Calculated Fermi velocities of crystals of three elements

The table that follows gathers 8 crystals of three elements together with their Fermi velocities. The values are not measured but calculated, with PBEsol as implemented in Quantum ESPRESSO. The mean atomic mass is derived from the formula of each crystal and not from the calculations.

| crystal | mean atomic mass (u) | mean Fermi velocity (×10⁵ m/s) |
|---|---|---|
| AlPN2 (P-4m2) | 21.5 | 8.0 |
| TiBeCo2 (Heusler) | 43.7 | 3.3 |
| LaNiC2 (Amm2) | 55.4 | 2.9 |
| LiGa2Rh (Heusler) | 62.3 | 8.4 |
| CoNiRu2 (P2/m) | 79.9 | 2.3 |
| CoNi2Pt (R-3m) | 92.8 | 3.1 |
| PdPtGe2 (P4mm) | 111.7 | 9.5 |
| AuBiS2 (P3m1) | 117.5 | 5.3 |

Between mean atomic mass and Fermi velocity the table shows no evident connection. No crystal in the table exceeds PdPtGe2 in Fermi velocity (9.5 ×10⁵ m/s), and none falls below CoNiRu2 (2.3 ×10⁵ m/s). The mean Fermi velocity is 2.8 ×10⁵ m/s for the 3 crystals that contain nickel and 6.9 ×10⁵ m/s for all the others.